Comparing crystals of space group Pm that contain sulfur by maximum zone-centre phonon frequency without LO shift, bulk modulus and effective electron mass

Below you will find 6 crystals of space group Pm that contain sulfur. Their maximum zone-centre phonon frequency without LO shift, bulk modulus and effective electron mass were calculated with rVV10, and the unnamed code was the program used.

<table>
<tr><th>crystal</th><th>max. phonon at Γ, no LO shift (cm⁻¹)</th><th>bulk modulus (GPa)</th><th>electron mass (mₑ)</th></tr>
<tr><td>As3PS6</td><td>412.0</td><td>28</td><td>0.292</td></tr>
<tr><td>Ag2C2SN2O</td><td>2138.5</td><td>17</td><td>0.760</td></tr>
<tr><td>Au2C2SN2O</td><td>2166.3</td><td>17</td><td>0.836</td></tr>
<tr><td>Sn4TeSeS2</td><td>243.0</td><td>28</td><td>0.334</td></tr>
<tr><td>Cu2C2SN2O</td><td>2152.9</td><td>16</td><td>0.924</td></tr>
<tr><td>Ge4TeSe2S</td><td>272.6</td><td>27</td><td>0.238</td></tr>
</table>

A quick scan shows that the maximum zone-centre phonon frequency without LO shift ranges from 243.0 cm⁻¹ for Sn4TeSeS2 up to 2166.3 cm⁻¹ for Au2C2SN2O. Next, compare maximum zone-centre phonon frequency without LO shift and bulk modulus. In this table, a higher maximum zone-centre phonon frequency without LO shift usually goes along with a lower bulk modulus. Looking closely, As3PS6 and Ge4TeSe2S do not fit the pattern. The maximum zone-centre phonon frequency without LO shift is 412.0 cm⁻¹ for As3PS6 and 272.6 cm⁻¹ for Ge4TeSe2S, while the bulk modulus is 28 GPa for As3PS6 and 27 GPa for Ge4TeSe2S, so the bulk modulus of As3PS6 is higher.